# How crystals that contain germanium differ in minimum direct gaps

None of the values below were measured. The minimum direct gaps of these 16 crystals that contain germanium were calculated with HSEsol in VASP 6.6.1. Before these calculations, the crystal structures had been relaxed with PBEsol. Mean atomic mass comes straight from the formula rather than from the calculations.

```
crystal                    mean atomic mass (u)  minimum direct gap (eV)
Si5GeN8 (F-43m)                              23                     4.81
Mg2SiGeO6 (Cc)                               25                     5.51
Ti2GeO6 (C222)                               29                     5.41
TiGeO4 (Pmn2_1)                              31                     3.25
TiGeO3 (cubic perovskite)                    34                     3.12
GeO2 (I4_1/amd)                              35                     4.84
GeO2 (P4_12_12)                              35                     5.26
SiGeSn2O8 (Pmmm)                             39                     2.80
Si5Ge3 (Amm2)                                45                     1.09
GeSnO2 (P4mm)                                56                     2.44
Hf3GeO8 (R-3)                                61                     5.81
SiGe3 (Cm)                                   61                     1.04
Si3Ge4Sn (Pmm2)                              62                     0.80
Si2Ge3Sn (Imm2)                              65                     1.11
SiGe15 (Pm)                                  70                     0.56
ZrPtGe (half-Heusler)                       120                     2.46
```

As a rule, the minimum direct gap falls as the mean atomic mass rises in this table. Hf3GeO8 and TiGeO3 go against this tendency. Hf3GeO8 has the higher mean atomic mass (61 u against 34 u), yet its minimum direct gap is larger than that of TiGeO3: 5.81 eV compared with 3.12 eV. Hf3GeO8 tops the list for minimum direct gap with 5.81 eV, while SiGe15 comes last with 0.56 eV. Although Hf3GeO8 and Si3Ge4Sn share nearly the same mean atomic mass (61 u and 62 u), they differ clearly in minimum direct gap, with 5.81 eV and 0.80 eV. For minimum direct gap, the 9 crystals that contain oxygen average 4.27 eV, against 1.70 eV for the others.